For 15 crystals of four elements, the band gap on the k-point mesh and net spin moment per atom were obtained from r2SCAN calculations in VASP 6.6.1 and are collected in the following table. Prior to these calculations, all structures were relaxed at the PBE+U level. Zero stands for any gap under 0.1 eV. No calculation is involved in the mean atomic mass, which is fixed by the formula of each compound.

```
crystal	structure	gap on the k-point mesh (eV)	net moment per atom (μB)	mean atomic mass (u)
Li3CrAl2O6	P2_1/c	2.1	0.25	18.6
Li2VFeF7	Imm2	0.2	0.18	23.1
K3MnB2O6	Pnnm	1.8	0.33	24.2
SrCrSi3O9	Cc	0.4	0.14	26.3
NaTiMn2F10	Fdd2	0.0	0.64	26.5
MnCoSi2O6	C2/c	1.5	0.00	26.6
NaZr2CoF11	C2/m	1.9	0.20	31.6
SrV4Cu3O12	C2/m	0.0	0.06	33.7
GaNiCuF6	P321	0.2	0.22	34.0
K3YNi2O6	Pnnm	0.7	0.00	35.0
MnCrSbO6	P4_2nm	0.6	0.00	36.1
Sr3CaV2O9	P-62c	2.3	0.00	36.6
Sr2MnSn2O7	P-42_1m	0.6	0.00	48.3
CsRbCrO3	Cmce	1.3	0.00	53.1
Cs2Ni2Bi2O7	P-3m1	1.4	0.00	70.2
```

Averaged over the 4 crystals that contain fluorine, the net spin moment per atom is 0.31 μB. For the rest of the table, the average is 0.07 μB. In most cases, the mean atomic mass is lower where the net spin moment per atom is larger. This tendency does not hold for NaTiMn2F10 and Li2VFeF7. Although NaTiMn2F10 has the larger net spin moment per atom of the two (0.64 μB against 0.18 μB), its mean atomic mass, 26.5 u, is higher than that of Li2VFeF7, 23.1 u. An additional counterexample is provided by GaNiCuF6 relative to SrCrSi3O9. The larger net spin moment per atom is found for GaNiCuF6 (0.22 μB, as opposed to 0.14 μB), while the mean atomic mass of GaNiCuF6, at 34.0 u, is higher than that of SrCrSi3O9 at 26.3 u. The synthesizability of these crystals cannot be inferred from calculations of this kind, and a number of them exist only on paper.